Calculated values of the density of states near the Fermi level and mean nearest-neighbour distance are given below for 9 sheets that contain tin. They were obtained with optB88-vdW, using CP2K.

| crystal | form | DOS within 0.2 eV of the Fermi level (states/eV per atom) | mean nearest-neighbour distance (Å) |
|---|---|---|---|
| Si3SnPbC3 | 2 layers | 0.2 | 2.08 |
| TiTaSnS6 | single layer | 0.2 | 2.42 |
| TaSnS4 | 3 layers | 0.4 | 2.49 |
| TiTaSnSe6 | single layer | 0.2 | 2.56 |
| NbSnSe4 | single layer | 0.5 | 2.66 |
| ZrSnSe4 | single layer | 0.2 | 2.74 |
| MoSnTe4 | single layer | 0.8 | 2.88 |
| HfSnTe4 | single layer | 0.4 | 2.92 |
| SnTeSe | single layer | 0.7 | 2.97 |

The mean nearest-neighbour distance ranges from 2.08 Å for Si3SnPbC3 to 2.97 Å for SnTeSe. A tendency is seen for the mean nearest-neighbour distance to increase with the density of states near the Fermi level: crystals with a higher density of states near the Fermi level mostly show a larger mean nearest-neighbour distance. An exception is provided by TaSnS4 and ZrSnSe4. The density of states near the Fermi level is higher for TaSnS4, at 0.4 states/eV per atom compared with 0.2 states/eV per atom, yet the mean nearest-neighbour distance of TaSnS4 is smaller, at 2.49 Å compared with 2.74 Å.